**Formation energy, minimum optical phonon frequency and band gap for a set of crystals of space group P2_1/c**

Listed are 14 crystals of space group P2_1/c and their formation energy, minimum optical phonon frequency and band gap. The calculations used PBE and were carried out in the unnamed plane-wave code.

```
crystal    formation energy (eV/atom)  min. optical phonon at Γ (cm⁻¹)  band gap (eV)
La2NiSnO6                      -2.343                               74          1.167
Al9Ru2                         -0.372                               62          0.000
LaScAl2O6                      -3.060                             -112          3.826
LiCoF4                         -2.164                               60          0.229
TiSe2O6                        -1.513                               26          2.518
LuScAl2O6                      -3.049                             -105          3.017
IrWO4                          -1.322                             -152          0.000
ZrO2                           -3.421                              100          3.647
GeSnO4                         -1.568                              128          0.776
ScAl2InO6                      -2.571                              -79          1.938
WO2                            -1.587                               72          0.000
YScAl2O6                       -3.073                             -118          3.329
HfGeO4                         -2.440                               59          2.378
TaNO                           -1.906                              125          1.956
```

Among these crystals, Al9Ru2 has the highest formation energy (-0.372 eV/atom) and ZrO2 the lowest formation energy (-3.421 eV/atom). There is a broad trend in the table. A larger band gap tends to go with a lower formation energy, though not in every case. Compare TiSe2O6 with La2NiSnO6. With 2.518 eV against 1.167 eV, TiSe2O6 has the larger band gap. Its formation energy, however, is higher, at -1.513 eV/atom against -2.343 eV/atom. The 4 crystals that contain scandium have a mean formation energy of -2.938 eV/atom. For the others, the mean is -1.864 eV/atom.

Band gaps from PBE usually fall short of measured values. Some frequencies in the table may be negative. These are imaginary frequencies, and they show that the structure would not stay in this form.